### Maximum shift of a host atom and outward shift of the neighbours of phosphorus vacancies

For 13 phosphorus vacancies, we calculated the maximum shift of a host atom and outward shift of the neighbours with r2SCAN, using the unnamed code. The results are collected in the table below.

```
crystal	crystal structure	defect	max. shift of a host atom (Å)	mean outward shift of neighbours (Å)
AlP	NiAs type	P vacancy, cell of 47 atoms	0.1	0.054
NiMoP2	P6_3/mmc	P vacancy, cell of 31 atoms	0.1	0.049
NbPS	Immm	P vacancy, cell of 29 atoms	0.3	-0.012
GaNi7P2	I4/mmm	P vacancy, cell of 49 atoms	0.1	-0.051
BPO4	I-4	P vacancy, cell of 47 atoms	0.2	-0.066
Ga4AsP3	Amm2	P vacancy (site 2 of 2), cell of 31 atoms	0.5	-0.116
Li6PBrO5	F-43m	P vacancy, cell of 51 atoms	0.1	-0.119
GaAlP2	P3m1	P vacancy (next to 1 Al and 3 Ga), cell of 35 atoms	0.2	-0.155
Ca3As2P	P-62m	P vacancy, cell of 35 atoms	0.2	-0.212
In4AsP3	P-43m	P vacancy, cell of 31 atoms	0.4	-0.262
In3SbAsP	Imm2	P vacancy, cell of 29 atoms	0.5	-0.278
AlIn5Sb2P4	P3m1	P vacancy (site 1 of 4), cell of 35 atoms	1.5	-0.426
Al3Ga2Sb3P2	R3m	P vacancy (site 2 of 2), cell of 39 atoms	2.3	-0.547
```

In general, the maximum shift of a host atom is smaller where the outward shift of the neighbours is larger, with some exceptions. An example that departs from the trend is the P vacancy in NbPS. Its outward shift of the neighbours of -0.012 Å lies above the -0.119 Å of the P vacancy in Li6PBrO5, yet its maximum shift of a host atom is larger: 0.3 Å against 0.1 Å. The largest outward shift of the neighbours in the table belongs to the P vacancy in AlP (0.054 Å), and the smallest to the P vacancy in Al3Ga2Sb3P2 (-0.547 Å).